Calculated formation energy and mean nearest-neighbour distance of crystals of space group C222_1

The formation energy and mean nearest-neighbour distance shown here for 13 crystals of space group C222_1 are calculated values. UPET 0.3.1 was used, with PET-OMat-S as the method. These results do not indicate which of the crystals can be made. Some of them have so far existed only on paper.

```
crystal	formation energy (eV/atom)	mean nearest-neighbour distance (Å)
TiAl2Co2W	-0.31	2.506
GePb3C2	1.14	2.420
K4ZnAs2	-0.44	2.961
Hg3Te2Se	-0.17	2.777
Al3As2P	-0.53	2.423
TiVW2N2	-0.60	2.038
RbLaSi4	-0.14	2.680
SnPb3C2	1.19	2.466
Ga2AgAsSeS	-0.41	2.435
LaGaSb2	-0.69	2.959
NaLiAl2Se4	-1.04	2.474
In3AsP2	-0.23	2.599
K4ZnP2	-0.39	2.876
```

No clear relation between formation energy and mean nearest-neighbour distance is seen in this table. The largest mean nearest-neighbour distance in the table is found for K4ZnAs2 (2.961 Å), the smallest for TiVW2N2 (2.038 Å).